For 15 silver-doped crystals, the table gives the change in volume per atom, substitution energy and distance to the site's neighbours as calculated with MACE-MPA-0 in MACE.

| crystal | crystal structure | defect | change in volume (%) | substitution energy (eV) | mean distance to neighbours (Å) |
|---|---|---|---|---|---|
| FePdSi4 | R-3m | Ag-doped, cell of 24 atoms | 1.796 | 2.19 | 2.61 |
| LaOs4As12 | Im-3 | Ag-doped, cell of 34 atoms | 1.417 | 1.61 | 2.61 |
| Mg3ZnS4 | Pm-3m | Ag-doped, cell of 32 atoms | 1.823 | 1.14 | 2.73 |
| Mg3Al2O6 | R3m | Ag-doped, cell of 44 atoms | -0.007 | 4.33 | 2.22 |
| PtS | P4_2/mmc | Ag-doped, cell of 32 atoms | 0.712 | 0.77 | 2.46 |
| Pd | fcc | Ag-doped, cell of 27 atoms | 0.561 | -0.02 | 2.81 |
| Ni4Si3Ge | R3 | Ag-doped, cell of 32 atoms | 2.638 | 2.54 | 2.70 |
| Al8CdCu3 | Cmmm | Ag-doped, cell of 24 atoms | 2.427 | 0.51 | 2.65 |
| Al2Cu | antifluorite | Ag-doped, cell of 24 atoms | 2.244 | 0.61 | 2.63 |
| Al5Ni2 | P6_3/mmc | Ag-doped, cell of 28 atoms | 3.824 | 2.74 | 2.60 |
| Ti2PdPt9 | P4/mmm | Ag-doped, cell of 24 atoms | 0.457 | 1.24 | 2.83 |
| PbF2 | fluorite | Ag-doped, cell of 24 atoms | -2.260 | 3.67 | 2.64 |
| BeCdGe2P4 | I-4 | Ag-doped, cell of 40 atoms | -1.020 | 0.29 | 2.46 |
| Al | fcc | Ag-doped, cell of 36 atoms | 0.132 | 0.08 | 2.87 |
| Cu2ZnSnSe4 | I-42m | Ag-doped, cell of 32 atoms | 1.704 | 0.24 | 2.62 |

Of the crystals listed, Ag-doped Al5Ni2 has the largest change in volume per atom, at 3.824 %, and Ag-doped PbF2 the smallest change in volume per atom, at -2.260 %. No evident pattern links the change in volume per atom to the substitution energy among these crystals. Defect energies are given for neutral defects, with atoms exchanged with the pure elements.